Computed density, band gap and volume per atom of crystals of 5 elements

This log entry collects the density, band gap and volume per atom of 6 crystals of 5 elements, calculated at the PBEsol level in VASP.

| crystal | structure | density (g/cm³) | band gap (eV) | volume per atom (Å³) |
|---|---|---|---|---|
| KLaHfTiO6 | Pm | 6.499 | 2.3 | 12.78 |
| Zn2Hg4Te3SeS2 | Pm | 7.178 | 0.0 | 28.13 |
| Al2In4Sb4PN | P-4m2 | 5.278 | 0.0 | 27.40 |
| Zr12AlInCo2Sb2 | P-6 | 7.227 | 0.0 | 20.40 |
| NaLiLa2Ti4O12 | I4/mmm | 4.987 | 2.0 | 11.51 |
| Ba2Ca2MgPd3O8 | P4/mmm | 5.504 | 0.0 | 15.58 |

The largest volume per atom in the table belongs to Zn2Hg4Te3SeS2 (28.13 Å³), the smallest volume per atom to NaLiLa2Ti4O12 (11.51 Å³). Sorting by band gap roughly reverses the order by volume per atom, with a larger band gap usually meaning a smaller volume per atom.

Not every pair follows the tendency. The band gap of KLaHfTiO6 is larger than that of NaLiLa2Ti4O12 (2.3 eV versus 2.0 eV), while its volume per atom of 12.78 Å³ is larger than the 11.51 Å³ of NaLiLa2Ti4O12. Among the 3 crystals that contain oxygen, the mean volume per atom comes to 13.29 Å³, while the others have a mean of 25.31 Å³.